This exercise uses 6 films that contain oxygen. Their electron affinity, band gap and ionisation energy come from calculations with PBE+U in GPAW. Before these calculations, the structures had been relaxed with PBEsol.

| crystal | crystal structure | film | electron affinity (eV) | band gap (eV) | ionisation energy (eV) |
|---|---|---|---|---|---|
| ScIn2Cu3O6(010) | C2/m | 14.8 Å | 3.6 | 0.771 | 4.4 |
| InCu3O2(0001) | R-3m | 9.7 Å | 4.3 | 0.182 | 4.5 |
| MnWO4(001) | P2/c | 10.0 Å | 4.2 | 1.931 | 6.1 |
| VO2(001) | rutile | 5.6 Å | 4.9 | 1.153 | 6.1 |
| NbVO4(110) | I4_1md | 4.7 Å | 4.7 | 1.649 | 6.3 |
| YVO4(100) | I4_1/amd | 3.6 Å | 3.4 | 3.482 | 6.9 |

Crystals with a larger band gap mostly have a higher ionisation energy as well. ScIn2Cu3O6(010) has a larger band gap than InCu3O2(0001) (0.771 eV against 0.182 eV). Yet its ionisation energy is lower: 4.4 eV against 4.5 eV. Take the 3 crystals that contain vanadium. Their band gap is 2.095 eV on average. The remaining crystals average 0.961 eV.